Point defects in crystals that contain palladium and their calculated maximum shift of a host atom and outward shift of the neighbours

For 10 point defects in crystals that contain palladium, the table gives the maximum shift of a host atom and outward shift of the neighbours. These are calculated values, obtained with EAM in LAMMPS 22 Jul 2025.

| crystal | crystal structure | defect | max. shift of a host atom (Å) | mean outward shift of neighbours (Å) |
|---|---|---|---|---|
| CoPd | R-3m | Pd-on-Co antisite, cell of 32 atoms | 0.03 | 0.03 |
| Ag6AuPd | P4/mmm | Ag-on-Au antisite, cell of 32 atoms | 0.01 | 0.01 |
| Au3Pd | Cu3Au type | Pd-on-Au antisite, cell of 32 atoms | 0.01 | -0.01 |
| Au2Pd | I4/mmm | Au vacancy, cell of 26 atoms | 0.03 | -0.03 |
| FeNi4Pd2Pt | P4mm | Ni vacancy (next to 4 Ni, 4 Pd and 4 Pt), cell of 31 atoms | 0.05 | -0.03 |
| AuPd | R-3m | Pd vacancy, −0.5% biaxial strain in the (0001) plane, cell of 31 atoms | 0.04 | -0.03 |
| Fe12PdPt3 | I4/mmm | Fe vacancy (next to 8 Fe and 4 Pt), cell of 31 atoms | 0.13 | -0.03 |
| CoNiPd | P3m1 | Pd vacancy, cell of 26 atoms | 0.05 | -0.04 |
| Au2PdPt | P2/m | Au vacancy (next to 6 Au, 2 Pd and 4 Pt), cell of 31 atoms | 0.09 | -0.05 |
| CoNi9Pd2 | P4/mmm | Pd vacancy, cell of 47 atoms | 0.08 | -0.07 |

As a rule of thumb, a larger maximum shift of a host atom goes with a smaller outward shift of the neighbours in this table, with some exceptions. The Fe vacancy in Fe12PdPt3 and the Pd vacancy in CoNiPd go against the tendency. Although the maximum shift of a host atom of the Fe vacancy in Fe12PdPt3 is larger (0.13 Å versus 0.05 Å), its outward shift of the neighbours is larger than that of the Pd vacancy in CoNiPd (-0.03 Å versus -0.04 Å). Compare also the Pd-on-Co antisite in CoPd with the Pd-on-Au antisite in Au3Pd: with 0.03 Å against 0.01 Å, the maximum shift of a host atom of the Pd-on-Co antisite in CoPd is larger, and still the outward shift of the neighbours of the Pd-on-Co antisite in CoPd is larger, at 0.03 Å against -0.01 Å for the Pd-on-Au antisite in Au3Pd. Splitting the table in two, we find a mean outward shift of the neighbours of -0.05 Å for the 3 crystals that contain nickel and of -0.02 Å for the rest. Of all the crystals in the table, the Pd-on-Co antisite in CoPd has the largest outward shift of the neighbours, 0.03 Å, and the Pd vacancy in CoNi9Pd2 the smallest, -0.07 Å.